For this table we calculated the volume per atom and lattice parameter c of 9 crystals of space group Fmm2 that contain tin, using GFN1-xTB as implemented in tblite 0.8.0.

| crystal | volume per atom (Å³) | c (Å) |
|---|---|---|
| Si3Sn | 25.4 | 10.291 |
| Si2GeSn | 25.9 | 10.325 |
| SiGe4Sn3 | 26.2 | 12.146 |
| Si3Ge4Sn | 24.2 | 11.469 |
| SiGe2Sn | 26.7 | 10.157 |
| Si9Ge2Sn | 24.2 | 10.005 |
| Ge3Sn | 27.3 | 10.349 |
| SiSn3 | 32.1 | 10.678 |
| Co2Ni2Si7Sn | 14.4 | 11.139 |

Knowing the lattice parameter c of a crystal here tells you little about its volume per atom. Of all entries, Si9Ge2Sn has the smallest lattice parameter c and SiGe4Sn3 the largest, at 10.005 Å and 12.146 Å respectively.